Computed minimum direct gap and mean nearest-neighbour distance for crystals of two elements

We computed the minimum direct gap and mean nearest-neighbour distance of 9 crystals of two elements at the rev-vdW-DF2 level in VASP, and the table gathers the values.

```
crystal  structure  minimum direct gap (eV)  mean nearest-neighbour distance (Å)
Sb2Se3        Pnma                     0.79                               2.7016
SnS2          R-3m                     1.04                               2.5935
AuBr      P4_2/ncm                     1.38                               2.4989
AlSe        P6_3mc                     1.91                               2.4669
HgS         P3_221                     1.18                               2.4208
FeSe2         Pnnm                     0.83                               2.3571
GaS       P6_3/mmc                     1.53                               2.3485
GaN       wurtzite                     1.80                               1.9570
HC           P-3m1                     3.55                               1.1153
```

The mean nearest-neighbour distance ranges from 1.1153 Å for HC to 2.7016 Å for Sb2Se3. Crystals with a larger minimum direct gap mostly show a smaller mean nearest-neighbour distance, although not every pair need follow this. AuBr and FeSe2 run against this pattern. AuBr has the larger minimum direct gap (1.38 eV vs. 0.83 eV), and still its mean nearest-neighbour distance, 2.4989 Å, is larger than the 2.3571 Å found for FeSe2.